# Calculated maximum zone-centre phonon frequency without LO shift and density for crystals of space group R3m

Here are 8 crystals of space group R3m together with their maximum zone-centre phonon frequency without LO shift and density. These values are calculated, not measured: the method is PET-MAD-S 1.6+D3(BJ), and the program is UPET. Unlike the other columns, the mean atomic mass was not calculated with the method above but worked out from the formula.

```
crystal     max. phonon at Γ, no LO shift (cm⁻¹)  mean atomic mass (u)  density (g/cm³)
Al2PN                                        683                 24.74              2.8
LuAgNF                                       491                 78.96              9.0
GaAlP2                                       443                 39.66              3.3
GaAlAs2                                      369                 61.64              4.5
GaAlSb2                                      324                 85.06              4.9
GaTlGe2Te2                                   276                112.43              6.3
ZnHgTeSe                                     180                118.14              6.9
InBiTeSe2                                    179                121.87              7.0
```

Of all the crystals listed, Al2PN has the highest maximum zone-centre phonon frequency without LO shift, 683 cm⁻¹, while InBiTeSe2 has the lowest, 179 cm⁻¹. Comparing the columns, crystals with a higher mean atomic mass mostly have a lower maximum zone-centre phonon frequency without LO shift. An exception appears with LuAgNF and GaAlP2. Although LuAgNF has the higher mean atomic mass (78.96 u against 39.66 u), its maximum zone-centre phonon frequency without LO shift of 491 cm⁻¹ is higher than the 443 cm⁻¹ of GaAlP2. Among the crystals, 3 contain tellurium. Their maximum zone-centre phonon frequency without LO shift averages 212 cm⁻¹, and that of the other crystals averages 462 cm⁻¹. A simple case is GaAlP2 443 cm⁻¹, GaAlAs2 369 cm⁻¹, GaAlSb2 324 cm⁻¹. Moving down the group, the maximum zone-centre phonon frequency without LO shift decreases at every step.